Calculations with PBE in GPAW 26.7.0 supplied the surface energy and density of states near the Fermi level shown here for 14 films that contain titanium.

```
crystal          crystal structure    film  surface energy (J/m²)  DOS within 0.2 eV of the Fermi level (states/eV per atom)
TiVC2(10-10)                  R-3m   3.5 Å                    2.8                                                      0.426
TiAl4Cu(100)                P4/nmm   6.0 Å                    1.1                                                      0.800
TiAl4Mo(100)                  P2/m  18.3 Å                    1.6                                                      0.557
TiMoCS(11-20)                P-6m2   4.8 Å                    1.7                                                      0.785
Ti3Ta2NbC6(100)               C2/m   4.7 Å                    3.6                                                      0.486
Ti2SiSn(100)                Pmn2_1   3.8 Å                    1.3                                                      0.971
TiW5(010)                     Cmmm  13.5 Å                    3.2                                                      0.649
Ti2SiGe(110)                  P2/m   6.8 Å                    1.2                                                      0.809
Ti2GaAs3(11-20)              P-6m2   7.2 Å                    0.7                                                      0.478
Ti3VCN(100)                   Imm2   6.1 Å                    2.0                                                      0.820
TiCoSi(100)                   Pnma  12.2 Å                    2.7                                                      0.946
TiTaSi2Ge2(100)                 C2   4.3 Å                    1.3                                                      0.429
TiWSi4(110)                   F222   4.1 Å                    1.9                                                      0.605
HfTiN(010)                    Cmmm  11.3 Å                    2.6                                                      0.847
```

Among all entries, Ti2SiSn(100) shows the highest density of states near the Fermi level (0.971 states/eV per atom) and TiVC2(10-10) the lowest (0.426 states/eV per atom). No clear relation between surface energy and density of states near the Fermi level appears in this table.